Here we look at 8 point defects in crystals that contain sulfur. For each one, PBEsol calculations in VASP 6.6.1 gave the gap between filled and empty levels and maximum shift of a host atom shown in the table.

| crystal | crystal structure | defect | gap between filled and empty levels (eV) | max. shift of a host atom (Å) |
|---|---|---|---|---|
| CdS | wurtzite | F interstitial, cell of 37 atoms | 0.00 | 0.2 |
| Bi2SO2 | P-3m1 | Bi interstitial, cell of 31 atoms | 0.00 | 2.7 |
| Zn2Hg2Te3S | Pm | S-on-Te antisite (site 2 of 3), cell of 32 atoms | 0.00 | 0.2 |
| Pb2SeS | Pmmm | Se-on-S antisite, +0.75% biaxial strain in the (100) plane, cell of 32 atoms | 0.02 | 0.1 |
| Cd2SeS | P3m1 | Se-on-S antisite, cell of 36 atoms | 0.67 | 0.1 |
| Mg3CdTeS3 | P3m1 | Te vacancy, cell of 31 atoms | 0.72 | 0.9 |
| MgZn3HgS5 | R3m | Mg-on-Zn antisite (site 2 of 3), cell of 30 atoms | 1.03 | 0.1 |
| AlCuS2 | I-42d | O interstitial, cell of 33 atoms | 1.53 | 0.6 |

There is no clear tendency between maximum shift of a host atom and gap between filled and empty levels among these crystals.